### Table of shear modulus and elastic constant C33 for crystals of three elements

This table contains 19 crystals of three elements together with their shear modulus and elastic constant C33, each calculated with PBE as implemented in VASP 6.6.1.

| crystal | shear modulus (GPa) | C33 (GPa) |
|---|---|---|
| Ga2CdSe4 (I-4) | 18.58 | 47.6 |
| Cd3Te2Se (P3m1) | 13.64 | 63.9 |
| Al2BiAs (P-4m2) | 29.02 | 77.2 |
| PbSnS2 (R-3m) | 30.95 | 79.9 |
| Zn2CdSe3 (P3m1) | 21.36 | 97.0 |
| Ga2SbP (P3m1) | 34.21 | 130.3 |
| InBAs2 (P-4m2) | 40.91 | 142.8 |
| Sc2PBr3 (P4/mmm) | 31.76 | 156.8 |
| Al5InP6 (P31m) | 42.88 | 161.4 |
| NbAl2Ni (I-4m2) | 47.06 | 185.7 |
| GaBiO3 (P6_3/mmc) | 44.29 | 196.8 |
| NbNiSi (P4_2/mmc) | 39.02 | 218.4 |
| MgBe3O4 (I-42m) | 99.50 | 232.7 |
| NbCuO3 (R-3c) | 52.31 | 264.5 |
| SiGeO4 (I-4m2) | 109.01 | 294.3 |
| YScN2 (P4/nmm) | 129.72 | 334.9 |
| TiSi3C4 (P3m1) | 97.05 | 438.1 |
| ZrHfN2 (P4/mmm) | 154.09 | 560.2 |
| Li2PtC2 (P-3m1) | 30.16 | 619.6 |

The highest elastic constant C33 in the table is found for Li2PtC2, with 619.6 GPa. The lowest elastic constant C33 is that of Ga2CdSe4, with 47.6 GPa. A higher shear modulus is mostly accompanied by a higher elastic constant C33 in this table. An exception is NbAl2Ni: its shear modulus is higher than that of Li2PtC2 (47.06 GPa against 30.16 GPa), yet its elastic constant C33 is lower (185.7 GPa against 619.6 GPa). The 3 crystals that contain selenium have a mean elastic constant C33 of 69.5 GPa, compared with 255.8 GPa for the others.